Films with (11-20) faces: surface energy and ionisation energy

This entry recorded the surface energy and ionisation energy of 12 films with (11-20) faces. All values were calculated at the PBE level with VASP 6.6.1.

```
crystal          crystal structure    film  surface energy (J/m²)  ionisation energy (eV)
AlH3(11-20)                   R-3c   9.0 Å                  0.560                    6.60
GaCuSeS(11-20)                P3m1   3.9 Å                  0.109                    5.35
AlB2SbP2(11-20)               P3m1   3.6 Å                  0.558                    5.31
MgCdS2(11-20)                 R-3m  11.4 Å                  0.681                    5.19
ZnGeSeC(11-20)                 R3m   3.5 Å                  0.324                    5.16
B2PN(11-20)                    R3m   7.3 Å                  0.490                    5.04
CdSnSbP(11-20)                 R3m   6.6 Å                  0.460                    4.92
CdSnTe3(11-20)                 R3m   8.9 Å                 -0.002                    4.79
BiSb(11-20)                    R3m  11.2 Å                  0.378                    4.41
ScTlS2(11-20)             P6_3/mmc   9.5 Å                  0.490                    4.26
TaGaC2(11-20)                  R3m   5.2 Å                  1.994                    3.95
Sr2NF(11-20)                  R-3m   5.7 Å                  1.003                    2.43
```

AlH3(11-20) showed the highest ionisation energy in the table (6.60 eV), while the lowest ionisation energy, 2.43 eV, was found for Sr2NF(11-20). The ionisation energy and the surface energy showed no evident connection among these crystals.